Using GPAW with PBEsol, we computed the gap between filled and empty levels and defect formation energy of 11 point defects in crystals that contain indium, and the table reports the results.

| crystal | crystal structure | defect | gap between filled and empty levels (eV) | defect formation energy (eV) |
|---|---|---|---|---|
| ScInN2 | R-3m | N vacancy, cell of 27 atoms | 0.000 | 2.901 |
| Al2GaInSb4 | Pm | Sb-on-Ga antisite, cell of 32 atoms | 0.060 | 1.520 |
| AlInCdO4 | Cm | Cd vacancy, −1.6% biaxial strain in the (11-20) plane, cell of 27 atoms | 0.000 | 4.949 |
| GaIn6As7 | Cm | Ga interstitial, cell of 29 atoms | 0.000 | 1.782 |
| ScAl2InO6 | R3 | In-on-Al antisite (site 1 of 2), cell of 40 atoms | 3.393 | 4.085 |
| InCu7O4 | P2/m | Cu vacancy (site 2 of 4), cell of 23 atoms | 0.000 | -0.130 |
| In2AsP | Pm | As vacancy (site 2 of 3), cell of 23 atoms | 0.000 | 2.289 |
| Al3In3As2P4 | Cm | Al-on-In antisite (next to 4 P), cell of 36 atoms | 1.378 | -0.694 |
| InTlSe2 | I4/mcm | Se vacancy, cell of 31 atoms | 0.438 | 1.962 |
| InAlN2 | R-3m | In-on-Al antisite, cell of 28 atoms | 1.871 | 3.243 |
| AlInHgTe4 | I-4 | Al-on-In antisite, cell of 35 atoms | 1.036 | -0.224 |

Within this table, the defect formation energy and the gap between filled and empty levels show no clear relation. The 6 crystals that contain aluminium have a mean gap between filled and empty levels of 1.290 eV, the others one of 0.088 eV.

Defect energies are for neutral defects, with atoms exchanged with the pure elements.